**Calculated volume per atom, electronic permittivity, band gap and birefringence of crystals that contain hafnium**

This section reports calculated volume per atom, electronic permittivity, band gap and birefringence for 6 crystals that contain hafnium. All values were obtained with r2SCAN+D3(BJ) as implemented in the unnamed code.

| crystal | structure | volume per atom (Å³) | electronic relative permittivity | band gap (eV) | birefringence, extraordinary less ordinary index |
|---|---|---|---|---|---|
| HfGe2N4 | I-42d | 11.50 | 6.54 | 3.2 | −0.07 |
| HfCdO3 | R-3 | 13.02 | 4.29 | 3.6 | −0.08 |
| HfZnO3 | R-3 | 11.43 | 4.33 | 4.7 | −0.12 |
| Zr3HfO8 | P-42m | 11.14 | 5.00 | 4.7 | −0.12 |
| Hf2SiGeO8 | I-4m2 | 11.13 | 3.83 | 5.7 | 0.08 |
| HfSiO4 | I4_1/amd | 10.71 | 3.71 | 6.0 | 0.05 |

A larger band gap mostly goes together with a smaller volume per atom in this table. The tendency does not hold for HfCdO3 and HfGe2N4: with 3.6 eV the band gap of HfCdO3 is larger than the 3.2 eV of HfGe2N4, while the volume per atom of HfCdO3, 13.02 Å³, is larger than that of HfGe2N4, 11.50 Å³.